## Band gaps across crystals of space group Fm-3m

Here are band gaps for 9 crystals of space group Fm-3m. None of these are measured. They were calculated with LDA in Elk. The structures used here come from an earlier relaxation with PBEsol. The mean atomic mass does not depend on the method. It follows from the formula.

| crystal | mean atomic mass (u) | band gap (eV) |
|---|---|---|
| Ba2YTaO6 | 64.05 | 3.390 |
| LaMg3 | 52.96 | 0.000 |
| Cs2TeCl6 | 67.35 | 2.490 |
| K2TeCl6 | 46.50 | 2.303 |
| Rb2SnBr6 | 85.45 | 0.975 |
| AlCu3 | 54.41 | 0.000 |
| Ba2TaRuO6 | 65.27 | 0.000 |
| Rb2TeCl6 | 56.80 | 2.383 |
| Na6BrClO2 | 28.53 | 1.926 |

Going down a group gives this series: K2TeCl6 2.303 eV, Rb2TeCl6 2.383 eV, Cs2TeCl6 2.490 eV. Each step increases the band gap. Mean atomic mass does not tell us much about band gap here. There is no clear pattern. 4 crystals here contain chlorine. Their mean band gap is 2.276 eV. For the others, it is 0.873 eV.

The band gaps here come from LDA. Such gaps are usually smaller than measured ones.